Table of substitution energy, change in volume per atom and distance to the site's neighbours for point defects in crystals that contain arsenic

This table gives substitution energy, change in volume per atom and distance to the site's neighbours for 15 point defects in crystals that contain arsenic. None of these values are measured. They come from r2SCAN calculations carried out in the unnamed plane-wave code.

| crystal | crystal structure | defect | substitution energy (eV) | change in volume (%) | mean distance to neighbours (Å) |
|---|---|---|---|---|---|
| InAs | zinc blende | W-doped, cell of 32 atoms | 3.379 | −0.8 | 2.452 |
| Al4Ga4As3P5 | Cm | Sn-doped, cell of 32 atoms | 2.676 | 2.4 | 2.580 |
| Ga3AlAs4 | P-42m | Fe-doped, −1.2% biaxial strain in the (001) plane, cell of 32 atoms | 1.641 | 0.0 | 2.425 |
| TaAs | I4_1md | W-doped, cell of 36 atoms | 1.481 | −0.5 | 2.591 |
| ZnCdSi2As4 | I-4 | Au-doped, cell of 64 atoms | 1.362 | 0.3 | 2.536 |
| ZnIn2SnAs4 | I-42m | Ge-doped, cell of 32 atoms | 1.291 | 0.0 | 2.580 |
| AlAs | NiAs type | Zn-doped, cell of 36 atoms | 0.896 | 0.1 | 2.648 |
| Ti4Co4SbAs3 | P-43m | Sc-doped, cell of 24 atoms | 0.495 | 1.4 | 2.544 |
| GaInBiAs | R3m | Zn-doped, cell of 28 atoms | 0.343 | −1.9 | 2.567 |
| Ag3AsS4 | Pmn2_1 | Se-doped, cell of 32 atoms | 0.155 | 0.3 | 2.596 |
| Ca3As2P | P-62m | Sc-doped, cell of 36 atoms | 0.124 | −1.6 | 2.819 |
| Al2In3As5 | R3m | Mg-doped, cell of 40 atoms | 0.030 | −0.5 | 2.561 |
| BaCu6As2 | P4/mmm | P-doped, cell of 36 atoms | −0.169 | −0.7 | 2.344 |
| Ga2SbAs | P-4m2 | Al-doped, cell of 32 atoms | −0.183 | 0.1 | 2.563 |
| BeCdSn2As4 | I-42m | Mg-doped, cell of 40 atoms | −0.392 | 2.2 | 2.553 |

Knowing the substitution energy of a crystal in this table tells you little about its change in volume per atom. Sn-doped Al4Ga4As3P5 has the largest change in volume per atom in the table (2.4 %), and Zn-doped GaInBiAs the smallest (−1.9 %). If we separate out the 4 crystals that contain indium, their mean change in volume per atom comes to −0.8 %, against 0.4 % for the rest. We treat only neutral defects, and the defect energies assume that atoms are exchanged with the pure elements.